We calculate the formation energy, minimum optical phonon frequency and maximum zone-centre phonon frequency without LO shift of 10 crystals of space group P3m1. We use PET-OMAD-S and run the calculations in UPET. The table below shows the results. We list the mean atomic mass for comparison. It comes from the formula, not from the calculations.

| crystal | mean atomic mass (u) | formation energy (eV/atom) | min. optical phonon at Γ (cm⁻¹) | max. phonon at Γ, no LO shift (cm⁻¹) |
|---|---|---|---|---|
| Y3Sc2InSb6 | 100 | −0.87 | 38.18 | 224.00 |
| Zn2HgTeSe2 | 103 | −0.42 | 25.83 | 221.96 |
| CaGeBH | 31 | −0.38 | 204.71 | 2021.70 |
| MgCu3Se2S2 | 55 | −0.36 | −35.67 | 306.59 |
| Hg3Te2Se | 156 | −0.15 | 14.69 | 158.45 |
| HfSi3C4 | 39 | −0.13 | −53.12 | 891.85 |
| InAu2Sb3 | 146 | 0.14 | 19.54 | 168.27 |
| In3B3AsN5 | 43 | 0.16 | −62.01 | 1143.15 |
| Cu2AgIr | 107 | 0.17 | 55.98 | 244.62 |
| BSbN2 | 40 | 0.28 | 168.22 | 828.09 |

BSbN2 has the highest formation energy in the table, at 0.28 eV/atom. Y3Sc2InSb6 has the lowest, at −0.87 eV/atom. We find no clear link between the maximum zone-centre phonon frequency without LO shift and the formation energy in these crystals. The table lists some phonon frequencies as negative numbers. These are imaginary frequencies written with a minus sign. They show that the structure is not stable as given.